Computed ionisation energy and band gap of films with (100) faces

Calculations with HSE06@PBE, performed in GPAW 26.7.0, yield the ionisation energy and band gap of the 16 films with (100) faces listed below. Structural relaxation preceded the calculations and was carried out with PBEsol.

```
crystal,crystal structure,film,ionisation energy (eV),band gap (eV)
ZrGeO4(100),Cmmm,6.5 Å,9.225,3.396
NbGaO4(100),I-4m2,3.8 Å,9.119,5.657
SiO2(100),I4_1/amd,7.0 Å,8.557,6.348
TaBO4(100),I4_1/amd,9.3 Å,8.485,4.910
Ga2O3(100),–,"12 Å, Ga at the surface",8.389,3.969
Ta2O5(100),Pmmn,9.6 Å,7.308,4.195
HfO2(100),P4_2/nmc,7.1 Å,6.978,5.521
Zr2SeO3(100),–,"10 Å, Se at the surface",6.171,1.685
TeSe5(100),C2,10.5 Å,6.067,1.320
Al4GaP5(100),I-4,17.3 Å,5.983,1.527
ZnTl2GeSe4(100),I-42m,4.0 Å,5.954,1.450
Cd3Te2Se(100),Imm2,4.5 Å,5.915,2.708
GaInTe5(100),I-4,15.9 Å,5.774,1.544
AlGa2SbAs2(100),Imm2,8.3 Å,5.102,1.334
RbAuO2(100),Cmcm,4.7 Å,4.404,3.423
SnPb3Te2Se2(100),C2/m,21.6 Å,4.075,0.493
```

A higher ionisation energy goes, as a rule, with a larger band gap. An exception is TeSe5(100) compared with RbAuO2(100). Although TeSe5(100) has the higher ionisation energy, 6.067 eV against 4.404 eV, its band gap of 1.320 eV is smaller than the 3.423 eV of RbAuO2(100). The tendency is also violated by ZrGeO4(100) relative to HfO2(100). With 9.225 eV, the ionisation energy of ZrGeO4(100) is higher than the 6.978 eV of HfO2(100), whereas the band gap of ZrGeO4(100) is smaller, at 3.396 eV against 5.521 eV.